**Distance to the site's neighbours and change in volume per atom for a set of point defects in crystals that contain silicon**

The table lists the distance to the site's neighbours and change in volume per atom of 19 point defects in crystals that contain silicon. All values were calculated with SevenNet-0 in SevenNet.

```
crystal     crystal structure                                             defect  mean distance to neighbours (Å)  change in volume (%)
Si3N4                   I-43d                          V-doped, cell of 28 atoms                            1.868                   1.9
SiO2                       C2                          F-doped, cell of 24 atoms                            2.100                   0.7
SiGe5N8                    Pm                         Ce-doped, cell of 28 atoms                            2.142                   5.3
Si7Sn                   I-42m                         Co-doped, cell of 32 atoms                            2.192                  -1.1
Co2NiSi6                P-3m1                                             25% Fe                            2.330                   0.4
SiGe7                    P3m1                          P-doped, cell of 32 atoms                            2.435                  -0.6
Si2Ge                    C2/m                                             25% Ga                            2.436                   0.4
Ni6SiGe                P4/mmm                                           8.33% Al                            2.482                   2.5
SiGe5Sn2                 P3m1                                               5% P                            2.542                  -0.6
TiSi                     Pnma                                              25% V                            2.560                  -4.0
Ta2Si                  I4/mcm                         Ni-doped, cell of 24 atoms                            2.599                  -0.4
NiSi                     Pnma                         Ag-doped, cell of 32 atoms                            2.620                   2.4
Ti4AlSi3                   Pm                                           16.7% Ga                            2.630                   1.1
Ni3IrSi3Ge                 Pm                                           16.7% Sb                            2.665                   4.8
SiGe2Sn                  P3m1                         Bi-doped, cell of 32 atoms                            2.704                   2.5
Mo2Si3Ge                 Amm2                                           5.56% In                            2.751                   1.6
TiNbSi2                  Immm  6.25% As, +0.5% biaxial strain in the (001) plane                            2.897                  -1.5
Ca4SiGe                P4/mmm                         As-doped, cell of 24 atoms                            3.128                  -0.4
SrAl2Si2                P-3m1                          K-doped, cell of 30 atoms                            3.269                   0.8
```

For these crystals, the distance to the site's neighbours and the change in volume per atom appear unrelated. The distance to the site's neighbours of K-doped SrAl2Si2 is 3.269 Å, the largest in the table. The distance to the site's neighbours of V-doped Si3N4 is 1.868 Å, the smallest.